Calculated refractive index, shear modulus, effective hole mass and Debye temperature of crystals of space group Cm

This table holds 6 crystals of space group Cm. The refractive index, shear modulus, effective hole mass and Debye temperature shown for each were calculated with PBEsol in VASP.

| crystal | long-wavelength refractive index | shear modulus (GPa) | hole mass (mₑ) | elastic Debye temperature (K) |
|---|---|---|---|---|
| AlGaB2N4 | 2.3 | 164 | 0.689 | 1000.63 |
| YScAlInN4 | 3.0 | 119 | 0.444 | 653.43 |
| Na4SiGeO6 | 1.6 | 31 | 3.683 | 452.02 |
| Mg3ZnSe4 | 2.3 | 17 | 0.434 | 240.66 |
| Rb2IBrO6 | 1.9 | 16 | 0.923 | 236.64 |
| Mg3CdTe4 | 2.5 | 12 | 0.358 | 170.65 |

The effective hole mass ranges from 0.358 mₑ for Mg3CdTe4 up to 3.683 mₑ for Na4SiGeO6. I see a tendency for refractive index and effective hole mass to move in opposite directions, with some exceptions. Not every pair fits. The effective hole mass of YScAlInN4 is larger than that of Mg3ZnSe4 (0.444 mₑ against 0.434 mₑ), although the refractive index of YScAlInN4 is higher (3.0 against 2.3).